## Crystals of space group Pnnm, calculated band gaps

Calculations with WC in FLEUR gave the band gaps shown here. The set covers 7 crystals of space group Pnnm. The input structures had been relaxed with PBE first. The mean atomic mass is not a calculated result. It follows from the formula.

\begin{tabular}{lrr}
\hline
crystal & mean atomic mass (u) & band gap (eV) \\
\hline
CuPtSn2 & 124.01 & 0.00 \\
OsP2 & 84.06 & 0.75 \\
OsSb2 & 144.58 & 0.33 \\
FeS2 & 39.99 & 0.82 \\
RuB4 & 28.86 & 0.00 \\
FeB4 & 19.82 & 0.00 \\
OsAs2 & 113.36 & 0.54 \\
\hline
\end{tabular}

OsP2 0.75 eV, OsAs2 0.54 eV, OsSb2 0.33 eV. Here one element moves down its group, and the band gap falls each time. The band gap and the mean atomic mass show no clear relation in this table. Among the 3 crystals that contain osmium, the mean band gap is 0.54 eV. Among the others it is 0.20 eV.